## Mean nearest-neighbour distance and surface energy for a set of films with (110) faces

Calculated with PBEsol in SIESTA 5.4.2, the mean nearest-neighbour distance and surface energy of 9 films with (110) faces are collected in the table below.

<table>
<tr><th>crystal</th><th>crystal structure</th><th>film</th><th>mean nearest-neighbour distance (Å)</th><th>surface energy (J/m²)</th></tr>
<tr><td>BiVO4(110)</td><td>I4_1/amd</td><td>5.2 Å</td><td>1.8089</td><td>0.53</td></tr>
<tr><td>TiMoN(110)</td><td>I4_1md</td><td>5.9 Å</td><td>1.9728</td><td>3.13</td></tr>
<tr><td>ScAlN2(110)</td><td>P4/mmm</td><td>4.3 Å</td><td>2.0534</td><td>1.36</td></tr>
<tr><td>CdO(110)</td><td>rock salt</td><td>15.2 Å</td><td>2.3078</td><td>1.60</td></tr>
<tr><td>GaAgSe2(110)</td><td>I-42d</td><td>6.3 Å</td><td>2.4412</td><td>0.38</td></tr>
<tr><td>V(110)</td><td>bcc</td><td>12.7 Å</td><td>2.5043</td><td>2.79</td></tr>
<tr><td>TiNbCu2(110)</td><td>P4mm</td><td>4.4 Å</td><td>2.5351</td><td>2.29</td></tr>
<tr><td>LiCuPd2(110)</td><td>Heusler</td><td>4.2 Å</td><td>2.5561</td><td>1.55</td></tr>
<tr><td>AlRu(110)</td><td>CsCl type</td><td>8.4 Å</td><td>2.5728</td><td>2.65</td></tr>
</table>

No clear relation between mean nearest-neighbour distance and surface energy shows up in this table. Mean nearest-neighbour distance ranges from 1.8089 Å for BiVO4(110) up to 2.5728 Å for AlRu(110).